**Crystals of three elements: Debye temperature and Poisson's ratio**

The table below lists the Debye temperature and Poisson's ratio of 11 crystals of three elements, as calculated with LDA in GPAW.

```
crystal            elastic Debye temperature (K)  Poisson's ratio
Li6H5F (C2/m)                            1043.64           0.1208
Ti2MnCr (Heusler)                         355.34           0.4065
Y3AgIr2 (P-3m1)                           255.53           0.3421
Y3C2Br (P-3m1)                            408.37           0.2423
Cu3SbTe4 (P-43m)                          205.51           0.3303
CsLi3Br4 (Pm-3m)                          182.46           0.3083
LiAgS (Cmcm)                              187.83           0.3327
TaNbAs2 (Imm2)                            401.48           0.2777
AlFe2Sn (Heusler)                         497.29           0.2826
LaPd2Pb (P4/mmm)                          165.46           0.4077
ZnAl2Se4 (I-4)                            289.41           0.2540
```

The Poisson's ratio is highest for LaPd2Pb, at 0.4077, and lowest for Li6H5F, at 0.1208. The Debye temperature and the Poisson's ratio tend to move in opposite directions: where the Debye temperature is higher, the Poisson's ratio is usually lower. Compare Ti2MnCr with CsLi3Br4. The Debye temperature is higher for Ti2MnCr (355.34 K, against 182.46 K), while the Poisson's ratio of Ti2MnCr is higher (0.4065, against 0.3083).